## Calculated density of states near the Fermi level, degree of spin polarisation near the Fermi level and maximum atomic spin moment of crystals that contain nitrogen

Using FLEUR MaX-R8.1 at the LDA (VWN) level, we obtain the density of states near the Fermi level, degree of spin polarisation near the Fermi level and maximum atomic spin moment of 11 crystals that contain nitrogen, listed in the table. The crystal structures stem from an earlier relaxation with PBEsol. Unlike the other columns, the mean atomic mass results from the formula alone.

```
crystal    structure  DOS within 0.2 eV of the Fermi level (states/eV per atom)  degree of spin polarisation (%)  max. spin moment of an atom (μB)  mean atomic mass (u)
ZrCrN2         P-3m1                                                      0.449                             33.4                              2.02                    43
GdN        rock salt                                                      0.063                             62.6                              6.95                    86
TiCr2MoN4       P2/m                                                      0.573                             14.0                              2.02                    38
Er3InN         Pm-3m                                                      7.299                             95.1                              2.51                   126
Fe4N           Pm-3m                                                      1.108                             20.3                              2.82                    47
MnAg2N2        P-3m1                                                      0.449                             38.0                              2.26                    60
GdN        NiAs type                                                      0.052                             98.8                              6.90                    86
Co3InN         Pm-3m                                                      0.801                             24.7                              0.74                    61
Ti2CrN3        P-3m1                                                      0.525                             19.4                              1.78                    32
Ta4Cr2N3        C2/m                                                      0.750                              3.3                              0.45                    97
SmTi2AlN      P4/mmm                                                      2.049                             62.5                              5.38                    57
```

Crystals with a larger maximum atomic spin moment mostly have a higher degree of spin polarisation near the Fermi level as well. A case that does not fit is the comparison of TiCr2MoN4 (maximum atomic spin moment 2.02 μB, degree of spin polarisation near the Fermi level 14.0 %) with Co3InN (maximum atomic spin moment 0.74 μB, degree of spin polarisation near the Fermi level 24.7 %), where the larger maximum atomic spin moment is accompanied by a lower degree of spin polarisation near the Fermi level. Among the crystals, GdN (rock salt) reaches the largest maximum atomic spin moment with 6.95 μB, while Ta4Cr2N3 shows the smallest maximum atomic spin moment with 0.45 μB. The mean maximum atomic spin moment is 1.57 μB among the 4 crystals that contain chromium and 3.94 μB among the others.